Calculations with AM05 in SIESTA 5.4.2 supply the elastic constant C13, elastic constant C33 and shear modulus of the 10 crystals that contain antimony shown below.

| crystal | structure | C13 (GPa) | C33 (GPa) | shear modulus (GPa) |
|---|---|---|---|---|
| NaMgSb | P4/nmm | 14.90 | 51.2 | 16.07 |
| BaMg2Sb2 | P-3m1 | 22.88 | 69.9 | 26.04 |
| Al2SbP | P-4m2 | 47.95 | 98.2 | 36.75 |
| Ga2SbP | P-4m2 | 41.96 | 100.8 | 39.03 |
| AlSb | wurtzite | 25.69 | 110.5 | 29.42 |
| InCu2Sb | P-6m2 | 53.52 | 159.2 | 30.80 |
| NiSb | NiAs type | 92.78 | 194.1 | 55.85 |
| Li2TaSbO6 | R-3 | 102.57 | 244.8 | 98.00 |
| PtSb | NiAs type | 103.21 | 250.2 | 30.13 |
| BSb | wurtzite | 22.25 | 255.7 | 86.68 |

The shear modulus ranges from 16.07 GPa for NaMgSb to 98.00 GPa for Li2TaSbO6. The shear modulus generally increases with the elastic constant C33. Where the elastic constant C33 is higher, the shear modulus is for the most part higher too. Compare PtSb and Ga2SbP: the elastic constant C33 is higher for PtSb (250.2 GPa against 100.8 GPa), whereas the shear modulus of PtSb is lower (30.13 GPa against 39.03 GPa). This does not follow the tendency. The same irregularity appears in the comparison of AlSb with Al2SbP. Here the elastic constant C33 of AlSb (110.5 GPa) is higher than that of Al2SbP (98.2 GPa), and yet the shear modulus of AlSb is lower, 29.42 GPa against 36.75 GPa.